We calculated the transverse speed of sound, minimum optical phonon frequency and effective hole mass of 11 crystals of space group P3m1 with PBEsol in Quantum ESPRESSO. The results are collected in the table. The mean atomic mass is not a calculated result but follows directly from the formula.

| crystal | transverse speed of sound (km/s) | min. optical phonon at Γ (cm⁻¹) | hole mass (mₑ) | mean atomic mass (u) |
|---|---|---|---|---|
| Ag2ICl | 0.893 | 14 | 0.47 | 94.5 |
| MgZnHgTe3 | 1.594 | 22 | 0.11 | 112.2 |
| ScInN2 | 2.988 | 122 | 0.40 | 46.9 |
| Al3AsP2 | 3.925 | 75 | 0.30 | 36.3 |
| YScN2 | 3.381 | 225 | 0.44 | 40.5 |
| MgBeSe2 | 2.489 | 67 | 0.53 | 47.8 |
| ZnBeHgTe3 | 1.816 | 23 | 0.15 | 109.6 |
| Al3Sb2As | 2.779 | 45 | 0.18 | 66.6 |
| MgZn5Te6 | 1.960 | 23 | 0.24 | 93.1 |
| Zn2TeSe | 2.121 | 43 | 0.20 | 84.3 |
| MgZn5Se6 | 2.235 | 28 | 0.29 | 68.8 |

Al3AsP2 shows the highest transverse speed of sound in the table, 3.925 km/s, while Ag2ICl shows the lowest, 0.893 km/s. As a tendency, the transverse speed of sound is lower for the crystals with a higher mean atomic mass. MgZnHgTe3 does not follow this tendency: its mean atomic mass is higher than that of Ag2ICl (112.2 u compared with 94.5 u), yet its transverse speed of sound is higher (1.594 km/s compared with 0.893 km/s). The mean transverse speed of sound is 1.945 km/s for the 5 crystals that contain zinc and 2.742 km/s for all others.